We calculated the density and mean nearest-neighbour distance of 9 crystals that contain boron with PET-OMAD-S in UPET, and the table summarizes the results.

| crystal | density (g/cm³) | mean nearest-neighbour distance (Å) |
|---|---|---|
| In2BSb3 (P-3m1) | 7.2 | 2.860 |
| AlAgB4C4 (P2/m) | 4.0 | 1.677 |
| Sc2AlBP4 (Pm) | 2.8 | 2.220 |
| B3SbN4 (P-43m) | 5.2 | 1.729 |
| Al2Ga3BN6 (Cm) | 4.9 | 1.796 |
| InBAs2 (Cm) | 5.6 | 2.245 |
| LaAl2BO6 (R32) | 4.9 | 1.703 |
| ScInB2N4 (P3m1) | 4.8 | 1.699 |
| Y6ScBN8 (P2/m) | 5.6 | 2.262 |

The density and the mean nearest-neighbour distance tend to go together in this table: a higher density usually comes with a larger mean nearest-neighbour distance. Compare LaAl2BO6 with Sc2AlBP4. Although LaAl2BO6 has the higher density (4.9 g/cm³ versus 2.8 g/cm³), its mean nearest-neighbour distance of 1.703 Å is smaller than the 2.220 Å of Sc2AlBP4. The density is highest for In2BSb3 (7.2 g/cm³) and lowest for Sc2AlBP4 (2.8 g/cm³).

These results do not establish that every crystal listed can be made. Some exist only as computed structures.